Below are the band gaps of 9 crystals that contain indium, obtained from PBE+D3(BJ) calculations in SIESTA. Structural relaxation preceded these calculations and used PBEsol. The mean atomic mass requires no calculation, since the formula alone fixes it.

```
crystal             band gap (eV)  mean atomic mass (u)
GaInSb2 (P3m1)                0.0                 107.0
AlIn2Sb3 (I-4m2)              0.3                 103.7
InAuS3 (C2/c)                 0.4                  81.6
GaIn4AsP4 (Cm)                0.6                  72.8
AlGaInAs3 (Pmn2_1)            0.5                  72.7
AlIn2P3 (Imm2)                1.6                  58.3
Ga3InP4 (P-4m2)               1.5                  56.0
In2O3 (C2/m)                  0.8                  55.5
Ga2InB2P5 (I-4m2)             0.5                  43.1
```

AlIn2P3 has the largest band gap in the table, at 1.6 eV, and GaInSb2 the smallest, at 0.0 eV. The mean atomic mass broadly decreases as the band gap increases across the table. One departure from this trend concerns AlIn2P3 and Ga2InB2P5. Although the band gap of AlIn2P3 is larger (1.6 eV versus 0.5 eV), its mean atomic mass is higher (58.3 u versus 43.1 u). Averaged over the 4 crystals that contain phosphorus, the band gap is 1.1 eV, against 0.4 eV for the rest.